Below are 6 crystals that contain aluminium. Their density, transverse speed of sound and minimum direct gap were computed at the optB86b-vdW level with VASP 6.6.1. The mean atomic mass is not a calculated result. It follows directly from the chemical formula.

```
crystal    structure  density (g/cm³)  transverse speed of sound (km/s)  minimum direct gap (eV)  mean atomic mass (u)
AlSb     zinc blende              4.1                              2.62                    1.369                    74
AlP      zinc blende              2.3                              4.49                    3.196                    29
AlN      zinc blende              3.2                              6.15                    4.144                    20
AlN        rock salt              4.1                              7.39                    5.676                    20
AlAs     zinc blende              3.6                              3.27                    1.859                    51
Sc2AlN3        P-3m1              4.2                              6.04                    1.833                    26
```

The transverse speed of sound ranges from 2.62 km/s for AlSb to 7.39 km/s for AlN (rock salt). So AlN (rock salt) has the highest value, and AlSb has the lowest. A tendency appears when we sort by the mean atomic mass. As the mean atomic mass becomes higher, the transverse speed of sound mostly becomes lower.

Look at AlN (zinc blende) 6.15 km/s, AlP 4.49 km/s, AlAs 3.27 km/s, AlSb 2.62 km/s. The crystals differ only in one element, which descends its group. The transverse speed of sound decreases throughout. Some crystals here contain nitrogen, namely 3 of them. Their transverse speed of sound averages 6.53 km/s. The rest average 3.46 km/s.